The following table gives the volume per atom, band gap and formation energy of 11 crystals that contain indium. The values are results of RPBE calculations carried out in Quantum ESPRESSO 7.5.

\begin{tabular}{lrrrr}
\hline
crystal & structure & volume per atom (Å³) & band gap (eV) & formation energy (eV/atom) \\
\hline
Al2InBN4 & P-42m & 10.579 & 1.9 & -0.489 \\
InAs & zinc blende & 30.547 & 0.0 & -0.252 \\
Al2Ga3InN6 & P31m & 12.172 & 1.9 & -0.530 \\
YAl2InN4 & P-42m & 13.857 & 1.3 & -0.755 \\
ScInN2 & P4/mmm & 12.520 & 0.4 & -0.573 \\
AlGaInSb3 & P3m1 & 33.075 & 0.0 & -0.163 \\
InRh & CsCl type & 17.522 & 0.0 & -0.353 \\
AlInB2N4 & P3m1 & 9.575 & 0.9 & -0.170 \\
AlGaInN3 & P3m1 & 12.955 & 0.7 & -0.348 \\
Al2GaInN4 & P-42m & 12.326 & 1.7 & -0.580 \\
In2CdO4 & spinel & 14.780 & 1.0 & -1.331 \\
\hline
\end{tabular}

With nearly equal volume per atom, 12.520 Å³ for ScInN2 and 12.326 Å³ for Al2GaInN4, the two crystals differ clearly in band gap: 0.4 eV against 1.7 eV. Sorting the table by volume per atom shows the band gap decreasing for the most part. The tendency fails for Al2GaInN4 relative to AlInB2N4: the volume per atom is larger for Al2GaInN4 (12.326 Å³, as against 9.575 Å³), whereas the band gap is larger (1.7 eV, as against 0.9 eV). The 7 crystals that contain nitrogen have a mean band gap of 1.3 eV, the remainder one of 0.2 eV.